# Effective electron mass and band gap of single layers that contain sulfur

The following 12 single layers that contain sulfur are listed with their effective electron mass and band gap, as calculated with r2SCAN in the program GPAW.

<table>
<tr><th>crystal</th><th>electron mass (mₑ)</th><th>band gap (eV)</th></tr>
<tr><td>Mo4TeSe4S3</td><td>0.52</td><td>1.5</td></tr>
<tr><td>AlGaIn2SeS3</td><td>0.28</td><td>2.4</td></tr>
<tr><td>Al4Te2SeS</td><td>0.45</td><td>1.7</td></tr>
<tr><td>ScGeBiS4</td><td>0.49</td><td>1.5</td></tr>
<tr><td>W3MoSe2S6</td><td>0.36</td><td>1.7</td></tr>
<tr><td>Ga2In2SeS3</td><td>0.22</td><td>2.3</td></tr>
<tr><td>AlGa3In4Se2S6</td><td>0.26</td><td>2.4</td></tr>
<tr><td>ScSbS3</td><td>0.36</td><td>1.7</td></tr>
<tr><td>Pt3Se2S4</td><td>0.37</td><td>1.9</td></tr>
<tr><td>Ga8Se5S3</td><td>0.28</td><td>2.6</td></tr>
<tr><td>PdS2</td><td>0.76</td><td>1.4</td></tr>
<tr><td>Ga4Se3S</td><td>0.25</td><td>2.5</td></tr>
</table>

Of the crystals in the table, PdS2 has the largest effective electron mass at 0.76 mₑ, and Ga2In2SeS3 has the smallest, at 0.22 mₑ. On the whole, the crystals whose effective electron mass is larger are those whose band gap is smaller.

Ga8Se5S3 and Ga2In2SeS3 go against this tendency. The effective electron mass of Ga8Se5S3 is larger (0.28 mₑ against 0.22 mₑ), while its band gap is larger: 2.6 eV against 2.3 eV. The 5 crystals that contain gallium have a mean effective electron mass of 0.26 mₑ, compared with 0.47 mₑ for the others.